Volume per atom and effective electron mass for a set of crystals that contain selenium

Calculated volume per atom and effective electron mass are given for 13 crystals that contain selenium, using r2SCAN+rVV10 as implemented in VASP 6.6.1. Mean atomic mass is derived from composition, not from the calculations. No conclusion on whether these crystals can be made follows from the calculations, and some have never been made.

```
crystal            volume per atom (Å³)  electron mass (mₑ)  mean atomic mass (u)
InSe (P6_3/mmc)                   29.67               0.114                 96.90
Zn4CdSe5 (R3m)                    23.61               0.116                 76.88
In2SeS (R3m)                      27.92               0.145                 85.17
Pb2SeS (P4/nmm)                   27.49               0.155                131.36
GeBi3SbSe7 (P3m1)                 27.47               0.168                114.51
Pb2SeS (P4mm)                     27.76               0.188                131.36
Ge2TeSe (P2_1/m)                  26.07               0.237                 87.96
ZnPbTeSe (P3m1)                   33.19               0.315                119.79
HfSnSe3S (P3m1)                   24.90               0.407                 94.36
GeSe2 (Ibam)                      29.10               0.468                 76.86
WSeS (P6_3mc)                     19.37               0.515                 98.29
HgPbSe2 (Cm)                      29.15               0.521                141.43
B2Se3 (P3_121)                    21.36               1.411                 51.71
```

The tabulated values show no consistent link between volume per atom and effective electron mass. The largest effective electron mass in the table belongs to B2Se3 (1.411 mₑ), the smallest to InSe (0.114 mₑ).